**Electron mean free path at 300 K, basal-plane Drude plasma energy and minimum optical phonon frequency of crystals of two elements**

This table collects calculated values for 11 crystals of two elements. The properties shown are electron mean free path at 300 K, basal-plane Drude plasma energy and minimum optical phonon frequency, and every value comes from PBEsol calculations in the unnamed plane-wave code.

| crystal | electron mean free path at 300 K (nm) | basal-plane Drude plasma energy (eV) | min. optical phonon at Γ (cm⁻¹) |
|---|---|---|---|
| Sc2In (P6_3/mmc) | 2.4 | 2.30 | 68.7 |
| BaLi5 (P6/mmm) | 3.9 | 2.51 | 66.8 |
| MgZr3 (I4/mmm) | 5.1 | 2.60 | 109.7 |
| ZrH2 (I4/mmm) | 16.5 | 3.64 | 1069.0 |
| ZrS (NiAs type) | 8.6 | 3.78 | 179.3 |
| IrO2 (rutile) | 16.3 | 4.24 | 177.3 |
| NiTe (NiAs type) | 6.1 | 5.62 | 99.7 |
| TiW4 (R-3m) | 22.0 | 5.94 | 158.3 |
| In2Ni (I4/mcm) | 11.5 | 6.90 | 88.5 |
| Nb2W3 (I4/mmm) | 17.2 | 7.56 | 105.0 |
| PtIr3 (P-6m2) | 3.3 | 7.64 | 64.1 |

In this table, a higher minimum optical phonon frequency mostly comes with a longer electron mean free path at 300 K. We should read this as a tendency, since not every pair of crystals follows it. ZrS does not follow this pattern. Its minimum optical phonon frequency of 179.3 cm⁻¹ is higher than the 105.0 cm⁻¹ of Nb2W3, yet its electron mean free path at 300 K, 8.6 nm, is shorter than that of Nb2W3 (17.2 nm). Let us look at one more case that does not follow the pattern. For MgZr3 the minimum optical phonon frequency is 109.7 cm⁻¹ and for In2Ni it is 88.5 cm⁻¹, so MgZr3 has the higher minimum optical phonon frequency. Even so, its electron mean free path at 300 K of 5.1 nm is shorter than the value of 11.5 nm for In2Ni. It helps to compare groups. Among the 3 crystals that contain zirconium, the minimum optical phonon frequency averages 452.7 cm⁻¹, whereas the remaining crystals average 103.5 cm⁻¹. The minimum optical phonon frequency spans a range from 64.1 cm⁻¹ for PtIr3 up to 1069.0 cm⁻¹ for ZrH2. These are the lowest and highest values in the table.